Listed below are the Young's modulus, c-axis thermal expansion coefficient at 300 K and elastic constant C13 of 11 crystals that contain nitrogen. All values were calculated at the PET-OMAD-S level, with UPET used throughout.

```
crystal	structure	Young's modulus (GPa)	c-axis thermal expansion coefficient at 300 K (×10⁻⁶/K)	C13 (GPa)
InAlN2	P3m1	184.6	1.8	94
AlBPN	P3m1	252.5	2.2	66
Ta2NbN3	P-6m2	485.4	4.5	160
TiTaN2	P-3m1	416.5	4.6	189
Ta2MoN3	P-6m2	462.2	5.6	194
Hf3TiN4	P4/mmm	386.5	5.9	88
TaV2N3	R32	539.7	6.1	147
Sc2AlN3	P-3m1	363.2	6.4	105
Sc2GaInN4	R-3m	230.4	8.7	100
ZrTiN2	P-6m2	351.6	9.7	104
ZnGeN2	R-3m	266.8	12.2	81
```

A higher elastic constant C13 is, in most cases, accompanied by a higher Young's modulus. A departure from this tendency is seen for InAlN2 and AlBPN. Although the elastic constant C13 of InAlN2 (94 GPa) is higher than that of AlBPN (66 GPa), its Young's modulus is lower, at 184.6 GPa against 252.5 GPa. The extremes of the elastic constant C13 are given by Ta2MoN3 with 194 GPa at the upper end and by AlBPN with 66 GPa at the lower end. The 4 crystals that contain tantalum have a mean elastic constant C13 of 172 GPa, while the mean for the others is 91 GPa.